# Bulk modulus and basal-plane lattice thermal conductivity at 300 K of crystals of space group P-6m2

The table below lists the bulk modulus and basal-plane lattice thermal conductivity at 300 K of 9 crystals of space group P-6m2, as calculated with PBEsol in VASP 6.6.1.

| crystal | bulk modulus (GPa) | basal-plane lattice thermal conductivity at 300 K (W/(m K)) |
|---|---|---|
| SiGe | 81.30 | 79.86 |
| MgZnO2 | 144.12 | 22.86 |
| ScGaIn2O6 | 174.07 | 13.91 |
| LaLuO3 | 110.00 | 9.31 |
| LaScO3 | 116.50 | 8.93 |
| BaLiBi | 28.70 | 3.37 |
| CsZnAs | 33.24 | 3.24 |
| BaLiAs | 37.52 | 3.18 |
| CsZnSb | 26.80 | 2.56 |

With 79.86 W/(m K), SiGe shows the highest basal-plane lattice thermal conductivity at 300 K of the set, while CsZnSb, with 2.56 W/(m K), shows the lowest. A tendency can be seen for the basal-plane lattice thermal conductivity at 300 K to be higher in those crystals whose bulk modulus is higher. One departure from this pattern concerns ScGaIn2O6 and SiGe. The bulk modulus of ScGaIn2O6 is higher (174.07 GPa against 81.30 GPa), while its basal-plane lattice thermal conductivity at 300 K is lower (13.91 W/(m K) against 79.86 W/(m K)).